Formation energy, volume per atom and density for a set of crystals of space group R-3c

Here we give the formation energy, volume per atom and density of 12 crystals of space group R-3c. The values come from PET-OMat-S calculations in UPET 0.3.1. Unlike the other columns, the mean atomic mass follows directly from the formula.

| crystal | formation energy (eV/atom) | mean atomic mass (u) | volume per atom (Å³) | density (g/cm³) |
|---|---|---|---|---|
| Cs4PbBr6 | −1.72 | 111 | 45.7 | 4.020 |
| Lu2S3 | −2.06 | 89 | 23.8 | 6.213 |
| TaAl5 | −0.18 | 53 | 16.4 | 5.334 |
| Ni3C | 0.03 | 47 | 9.8 | 7.966 |
| Fe3C | 0.03 | 45 | 10.1 | 7.401 |
| Mn2S3 | −0.58 | 41 | 15.3 | 4.460 |
| Al5Mo | −0.24 | 38 | 15.4 | 4.143 |
| NbAl5 | −0.23 | 38 | 16.4 | 3.852 |
| Ti3N2 | −1.51 | 34 | 11.3 | 5.056 |
| VAl5 | −0.16 | 31 | 15.4 | 3.345 |
| RuH3 | 0.35 | 26 | 6.4 | 6.777 |
| AlH3 | −0.03 | 8 | 8.7 | 1.426 |

Of all crystals here, Cs4PbBr6 has the largest volume per atom. Its value is 45.7 Å³. The smallest volume per atom belongs to RuH3, with 6.4 Å³. The table shows a trend. When the formation energy is higher, the volume per atom is mostly smaller. Compare TaAl5 and Ti3N2: formation energy −0.18 eV/atom and −1.51 eV/atom, volume per atom 16.4 Å³ and 11.3 Å³. Here the crystal with the higher formation energy has the larger volume per atom, against the trend. The same happens with NbAl5 and Mn2S3. Here NbAl5 has the higher formation energy (−0.23 eV/atom, while Mn2S3 has −0.58 eV/atom). Still, NbAl5 has the larger volume per atom: 16.4 Å³ against 15.3 Å³.